**Computed values of work function, density of states near the Fermi level and mean nearest-neighbour distance for films with (0001) faces that contain titanium**

The table below lists the work function, density of states near the Fermi level and mean nearest-neighbour distance of 6 films with (0001) faces that contain titanium, as I calculated them with r2SCAN in VASP.

| crystal | crystal structure | film | work function (eV) | DOS within 0.2 eV of the Fermi level (states/eV per atom) | mean nearest-neighbour distance (Å) |
|---|---|---|---|---|---|
| Ti(0001) | hcp | 7.0 Å | 4.519 | 2.1 | 2.79 |
| TiNi3(0001) | P6_3/mmc | 10.3 Å | 5.108 | 0.9 | 2.46 |
| Ti3Pb(0001) | P6_3/mmc | 7.1 Å | 4.183 | 1.7 | 2.89 |
| Ti3N2(0001) | R-3c | 7.2 Å | 4.670 | 0.7 | 1.98 |
| HfTi3(0001) | P6_3/mmc | 9.3 Å | 4.474 | 1.4 | 2.79 |
| Ti3Sn(0001) | P6_3/mmc | 4.7 Å | 4.281 | 1.9 | 2.77 |

No crystal here has a work function above that of TiNi3(0001) (5.108 eV) or below that of Ti3Pb(0001) (4.183 eV). As a rule, the mean nearest-neighbour distance falls as the work function rises in this table, though not in every case. The tendency does not hold for Ti(0001) and Ti3Sn(0001). The work function of Ti(0001) is larger (4.519 eV against 4.281 eV), but its mean nearest-neighbour distance (2.79 Å) is larger than that of Ti3Sn(0001) (2.77 Å).